### Calculated substitution energy and density of states near the Fermi level of lead-doped crystals

We calculated the substitution energy and density of states near the Fermi level for 7 lead-doped crystals with PBE in CP2K. The results are given in the table.

```
crystal   crystal structure                                                               defect  substitution energy (eV)  DOS within 0.4 eV of the Fermi level (states/eV per atom)
Ga2Pt                I4/mmm  Pb-doped, −0.8% biaxial strain in the (001) plane, cell of 24 atoms                     1.314                                                        0.4
Al                 P6_3/mmc                                           Pb-doped, cell of 36 atoms                     1.638                                                        0.4
TiAl6Pt2             I4/mmm                                           Pb-doped, cell of 36 atoms                     2.241                                                        0.6
MoSiGe                 I4mm                                           Pb-doped, cell of 27 atoms                     2.477                                                        0.2
TaP                 WC type                                           Pb-doped, cell of 36 atoms                     5.902                                                        0.3
YAl2            cubic Laves                                           Pb-doped, cell of 24 atoms                     0.931                                                        0.5
Nb                      bcc                                           Pb-doped, cell of 32 atoms                     0.576                                                        1.2
```

Reading down the column, we found the highest density of states near the Fermi level for Pb-doped Nb (1.2 states/eV per atom) and the lowest density of states near the Fermi level for Pb-doped MoSiGe (0.2 states/eV per atom). The table showed a tendency for the density of states near the Fermi level to be lower in crystals whose substitution energy was higher. This did not hold for Pb-doped TiAl6Pt2 and Pb-doped Ga2Pt. Although the substitution energy was higher for Pb-doped TiAl6Pt2 (2.241 eV) than for Pb-doped Ga2Pt (1.314 eV), the density of states near the Fermi level of Pb-doped TiAl6Pt2 (0.6 states/eV per atom) was higher than that of Pb-doped Ga2Pt (0.4 states/eV per atom).

The defects carried no charge. Their energies assumed that atoms were exchanged with the pure elements.